### Results for crystals of space group P-6m2: mean nearest-neighbour distance and density of states near the Fermi level

The following 11 crystals of space group P-6m2 are shown with mean nearest-neighbour distance and density of states near the Fermi level. The calculations used LDA and were run in GPAW 26.7.0. Unlike the other values, the mean atomic mass follows directly from the formula.

| crystal | mean nearest-neighbour distance (Å) | mean atomic mass (u) | DOS within 0.2 eV of the Fermi level (states/eV per atom) |
|---|---|---|---|
| NbSbS4 | 2.54 | 57 | 0.6 |
| Al2CuIr | 2.54 | 77 | 0.5 |
| PtTeS | 2.56 | 118 | 0.5 |
| Al3Ni | 2.52 | 35 | 0.4 |
| Al2B2As3P | 2.18 | 41 | 0.4 |
| Ta4AlGeC2 | 2.31 | 106 | 0.3 |
| ZnSiN2 | 1.79 | 30 | 0.3 |
| Hf2Be2AlSb | 2.45 | 87 | 0.2 |
| TaNb2N3 | 2.20 | 68 | 0.1 |
| MgHgSe2 | 2.61 | 96 | 0.1 |
| LuIn2Bi2As | 2.73 | 150 | 0.1 |

A larger mean nearest-neighbour distance goes with a higher mean atomic mass in most cases here. NbSbS4 and Ta4AlGeC2 go against this. The mean nearest-neighbour distance of NbSbS4 is larger, 2.54 Å against 2.31 Å. Yet its mean atomic mass is lower, 57 u against 106 u. For mean nearest-neighbour distance, NbSbS4 and PtTeS are close, at 2.54 Å and 2.56 Å. For mean atomic mass they are far apart, at 57 u and 118 u. The mean nearest-neighbour distance ranges from 1.79 Å for ZnSiN2 to 2.73 Å for LuIn2Bi2As.